The table below lists the distance to the site's neighbours and maximum atomic spin moment of 20 point defects in crystals that contain iron, which I calculated with PBE in VASP.

| crystal | crystal structure | defect | mean distance to neighbours (Å) | max. spin moment of an atom (μB) |
|---|---|---|---|---|
| FeH4Cl2O2 | C2/m | 12.5% N | 1.020 | 3.70 |
| YFe3B4O12 | R32 | 8.33% N | 1.459 | 4.07 |
| VFeO4 | Cmcm | Mo-doped, cell of 36 atoms | 1.783 | 3.92 |
| Fe3CoB4 | Pm | 25% P | 2.034 | 0.79 |
| SrFeO2 | P4/mmm | 12.5% P | 2.154 | 3.16 |
| Fe4Co | R-3m | 25% Mn | 2.448 | 2.53 |
| FeCo2Si | Heusler | Ga-doped, cell of 32 atoms | 2.486 | 2.81 |
| Fe3Co5 | Pmm2 | 8.33% Ru | 2.507 | 2.72 |
| Fe2Ni | I4/mmm | 20% Cu | 2.525 | 2.53 |
| Fe | bcc | 12.5% Hf | 2.530 | 2.39 |
| FeNiB | Amm2 | Pd-doped, cell of 24 atoms | 2.542 | 2.08 |
| Fe2Co3Ni3 | Pmmm | 16.7% Mn | 2.542 | 3.01 |
| Fe2CoNi | Pmmm | 12.5% Pt | 2.583 | 2.64 |
| FeCo2Ge | Heusler | Au-doped, cell of 32 atoms | 2.603 | 2.88 |
| FeNiPt | P3m1 | 11.1% Co, −1% biaxial strain in the (0001) plane | 2.607 | 2.83 |
| FeSn | P6/mmm | Sb-doped, cell of 36 atoms | 2.648 | 2.07 |
| Fe5CoRh4 | P4/m | 10% Pt | 2.696 | 3.17 |
| Fe6Co6NiPt | P4mm | 16.7% Ru | 2.733 | 2.76 |
| Fe2CoPt | Pmm2 | Ag-doped, cell of 24 atoms | 2.766 | 2.84 |
| TaFeNiPt | P4mm | 25% Pd | 2.778 | 2.88 |

I see no clear relation between maximum atomic spin moment and distance to the site's neighbours in this table.